The following data cover 12 crystals of space group P2_1/m. Their volume per atom and density were calculated with MACE-MPA-0, using MACE. The mean atomic mass requires no calculation, being determined by the formula.

| crystal | volume per atom (Å³) | mean atomic mass (u) | density (g/cm³) |
|---|---|---|---|
| Si7Sn | 22.0 | 39 | 3.0 |
| La2AlPt4Si2Ge | 19.2 | 121 | 10.5 |
| AlAg | 17.2 | 67 | 6.5 |
| TaW | 17.1 | 182 | 17.8 |
| NbW | 17.0 | 138 | 13.5 |
| LaCN2Cl | 16.0 | 43 | 4.5 |
| PtIrSiGe | 15.6 | 122 | 13.0 |
| PdRuSi2 | 14.2 | 66 | 7.7 |
| NbWSi4 | 14.0 | 65 | 7.7 |
| HfGe2N4 | 13.8 | 54 | 6.5 |
| Cu2Pt | 13.4 | 107 | 13.3 |
| Ni2Pt | 12.7 | 104 | 13.6 |

Where the density is higher, the mean atomic mass is generally higher too. One departure from the tendency involves Ni2Pt and PtIrSiGe. Although Ni2Pt has the higher density of the two, at 13.6 g/cm³ against 13.0 g/cm³, its mean atomic mass of 104 u is lower than the 122 u of PtIrSiGe. PtIrSiGe is less dense than Ni2Pt even though its atoms weigh more on average. Each atom occupies more space (15.6 Å³ compared with 12.7 Å³), and as density is the mean atomic mass over the volume per atom, this is what decides it. The density ranges from 3.0 g/cm³ for Si7Sn to 17.8 g/cm³ for TaW.

Not all of the crystals considered here are necessarily obtainable in practice, as calculations of this kind cannot show that. Some are purely hypothetical.